**Comparing crystals of space group P31m by band gap, effective electron mass and effective hole mass**

The table brings together 16 crystals of space group P31m and their band gap, effective electron mass and effective hole mass, every figure the result of a calculation with LDA, run in CP2K. The structures used here come from an earlier relaxation with PBEsol, a different method from the one used for the values. With LDA, calculated band gaps tend to come out smaller than those found by measurement.

| crystal | band gap (eV) | electron mass (mₑ) | hole mass (mₑ) |
|---|---|---|---|
| Al3GaB2N6 | 3.9 | 0.476 | 0.71 |
| B6PN5 | 3.5 | 0.393 | 0.67 |
| Al3Ga2BN6 | 3.4 | 0.308 | 0.59 |
| Cs3As5O9 | 2.9 | 0.594 | 1.72 |
| Rb3As5O9 | 2.8 | 0.622 | 1.82 |
| Mg3SeS2 | 2.7 | 0.216 | 0.60 |
| AlIn2B3N6 | 2.1 | 0.333 | 0.69 |
| ScIn2B3N6 | 1.7 | 0.534 | 1.54 |
| Sc3AlIn2N6 | 1.7 | 0.241 | 1.42 |
| Zn3SeS2 | 1.6 | 0.137 | 0.33 |
| AlGa3In2N6 | 1.3 | 0.143 | 0.38 |
| Pb3SeS2 | 1.0 | 0.241 | 0.21 |
| B6P5N | 0.9 | 0.337 | 0.39 |
| Al3GaB2P6 | 0.8 | 0.360 | 0.40 |
| Cd3SeS2 | 0.7 | 0.076 | 0.21 |
| Mg3Hg3SeS5 | 0.5 | 0.074 | 0.20 |

Of all the crystals here, Al3GaB2N6 has the largest band gap, at 3.9 eV, and Mg3Hg3SeS5 the smallest band gap, at 0.5 eV. On the whole, crystals with a larger band gap also have a larger effective hole mass, though the rule is not strict.

The comparison of Al3Ga2BN6 with ScIn2B3N6 goes against the trend. With 3.4 eV to 1.7 eV, Al3Ga2BN6 has the larger band gap, but with 0.59 mₑ to 1.54 mₑ, its effective hole mass is the smaller of the two. A further exception comes from Al3GaB2N6 and Rb3As5O9. The band gap of Al3GaB2N6 is larger, 3.9 eV compared with 2.8 eV, but its effective hole mass of 0.71 mₑ is smaller than the 1.82 mₑ found for Rb3As5O9.